Using PBEsol in CP2K, we calculated the effective electron mass, band gap and formation energy of 12 crystals of space group R32, and the results are collected in the table below. Mean atomic masses come straight from the formulae rather than from the calculations.

| crystal | electron mass (mₑ) | mean atomic mass (u) | band gap (eV) | formation energy (eV/atom) |
|---|---|---|---|---|
| LuAlO3 | 0.4 | 50 | 4.00 | -3.1976 |
| AlGaO3 | 0.3 | 29 | 3.73 | -2.4583 |
| SrSc2ZrO6 | 0.7 | 36 | 3.17 | -3.3376 |
| ZnSiO3 | 0.3 | 28 | 3.08 | -2.1145 |
| SrSc2HfO6 | 0.5 | 45 | 2.94 | -3.3570 |
| KLiTa2O6 | 0.5 | 50 | 2.54 | -2.7858 |
| LaAl2BiO6 | 0.3 | 50 | 2.49 | -2.6923 |
| SrSc2TiO6 | 1.0 | 32 | 2.29 | -3.1881 |
| KLiNb2O6 | 0.5 | 33 | 1.87 | -2.5337 |
| LaSc2BiO6 | 0.5 | 53 | 1.70 | -2.9292 |
| SrSc2SnO6 | 0.4 | 39 | 1.48 | -2.7610 |
| GaInO3 | 0.2 | 47 | 1.34 | -1.6852 |

- Of all the crystals here, GaInO3 has the highest formation energy, at -1.6852 eV/atom, and SrSc2HfO6 the lowest formation energy, at -3.3570 eV/atom.
- The formation energy and the effective electron mass pull in opposite directions for most of these crystals, a higher formation energy generally coming with a smaller effective electron mass.
- One pair that breaks the pattern is KLiTa2O6 and LuAlO3. Although KLiTa2O6 has a higher formation energy (-2.7858 eV/atom, compared with -3.1976 eV/atom for LuAlO3), its effective electron mass is larger (0.5 mₑ, compared with 0.4 mₑ).
- SrSc2TiO6 and SrSc2HfO6 break the pattern too: SrSc2TiO6 has the higher formation energy (-3.1881 eV/atom against -3.3570 eV/atom), yet its effective electron mass, at 1.0 mₑ, is larger than that of SrSc2HfO6 (0.5 mₑ).
- The series SrSc2TiO6 -3.1881 eV/atom, SrSc2ZrO6 -3.3376 eV/atom, SrSc2HfO6 -3.3570 eV/atom shows the formation energy decreasing steadily as one element is swapped for the next one down its group.
- Among the 5 crystals that contain scandium, the mean formation energy comes to -3.1146 eV/atom, whereas the other crystals average -2.4953 eV/atom.